For 8 crystals of space group Cm we collect here the volume per atom and estimated Vickers hardness, obtained from calculations with MACE-MPA-0 in MACE 0.3.16.

| crystal | volume per atom (Å³) | estimated Vickers hardness (GPa) |
|---|---|---|
| Al3GaInAs3P2 | 23.4 | 5.29 |
| GaIn5As6 | 28.7 | 3.26 |
| Al3In2SbAs4 | 26.6 | 3.79 |
| In3SbAs2 | 31.8 | 2.74 |
| Si3Ge9Sn4 | 25.5 | 4.09 |
| Si5Ge3C2 | 16.2 | 5.41 |
| AlGa2BSb4 | 26.8 | 3.76 |
| Al4GaSb5 | 29.9 | 3.83 |

Of the crystals in the table, In3SbAs2 has the largest volume per atom, at 31.8 Å³, and Si5Ge3C2 the smallest, at 16.2 Å³. On the whole, the estimated Vickers hardness is lower in crystals whose volume per atom is larger, although not in every case. Compare Al4GaSb5 with AlGa2BSb4. Although Al4GaSb5 has the larger volume per atom (29.9 Å³ versus 26.8 Å³), its estimated Vickers hardness of 3.83 GPa is higher than that of AlGa2BSb4, which is 3.76 GPa. A useful split is between the 4 crystals that contain antimony and the others. The mean volume per atom is 28.8 Å³ for the former and 23.4 Å³ for the latter.